**Values of elastic constant C44, bulk modulus and Poisson's ratio in a set of crystals that contain indium**

We calculated the elastic constant C44, bulk modulus and Poisson's ratio of 18 crystals that contain indium with PET-OMat-S, using UPET 0.3.1, and list them in the following table.

```
crystal,structure,C44 (GPa),bulk modulus (GPa),Poisson's ratio
Nb2InAsS4,P-3m1,10,70,0.3452
InPb,CsCl type,16,36,0.4169
Al2GaIn3Sb6,P3m1,19,41,0.2814
Al2In3Sb4As,R3m,19,42,0.2843
In4AgAu,P4/mmm,20,46,0.3321
In4As3P,R3m,24,50,0.2718
LiInS2,I-42d,26,37,0.2952
Li2InAg,F-43m,34,41,0.2992
ScInCu,P6_3/mmc,35,80,0.2941
Al2In2AsN5,R3m,56,128,0.3276
InBiN2,R-3m,57,152,0.3304
CrInCoCu,P4mm,73,110,0.3471
ScAlGa3InN6,R3,76,150,0.2818
InNi2Cu,I4/mmm,80,143,0.3259
NbIn2Ni9,P4/mmm,99,171,0.3051
Ga4InN5,R-3m,106,189,0.2418
YScIn2N4,I-4m2,110,160,0.2580
InBN2,P-4m2,111,199,0.2751
```

The bulk modulus is highest for InBN2, at 199 GPa, and lowest for InPb, at 36 GPa. The elastic constant C44 is usually higher where the bulk modulus is higher. The trend does not hold for Nb2InAsS4 and LiInS2, among others: Nb2InAsS4 has the higher bulk modulus of the two (70 GPa against 37 GPa) but a lower elastic constant C44 (10 GPa against 26 GPa). Grouping the crystals by whether they contain nitrogen gives a mean bulk modulus of 163 GPa for the 6 that do and 72 GPa for the others.